**Properties of films with (010) faces that contain phosphorus: surface energy, ionisation energy and electron affinity**

The table below lists the surface energy, ionisation energy and electron affinity of 6 films with (010) faces that contain phosphorus, calculated with r2SCAN in GPAW.

```
crystal         crystal structure    film  surface energy (J/m²)  ionisation energy (eV)  electron affinity (eV)
In3AsPN(010)                   Cm   4.0 Å                    0.6                   5.523                     3.6
Al4Sb2AsP(010)                 Cm   6.2 Å                    0.7                   5.324                     5.0
CdP2(010)                  Pna2_1  11.0 Å                    0.8                   4.931                     3.9
AlIn2SbP2(010)               Imm2   8.6 Å                    0.7                   4.816                     4.0
TaNbAsP(010)                   Pc  14.3 Å                    2.0                   4.186                     4.1
TaNbP2(010)                    Pc  14.1 Å                    2.4                   4.075                     3.9
```

There is a general tendency for the ionisation energy to be lower when the surface energy is higher. Against this tendency, the ionisation energy of CdP2(010) is higher than that of AlIn2SbP2(010), 4.931 eV as opposed to 4.816 eV, even though CdP2(010) has the higher surface energy of the two (0.8 J/m² as opposed to 0.7 J/m²). The highest ionisation energy belongs to In3AsPN(010) (5.523 eV), the lowest to TaNbP2(010) (4.075 eV).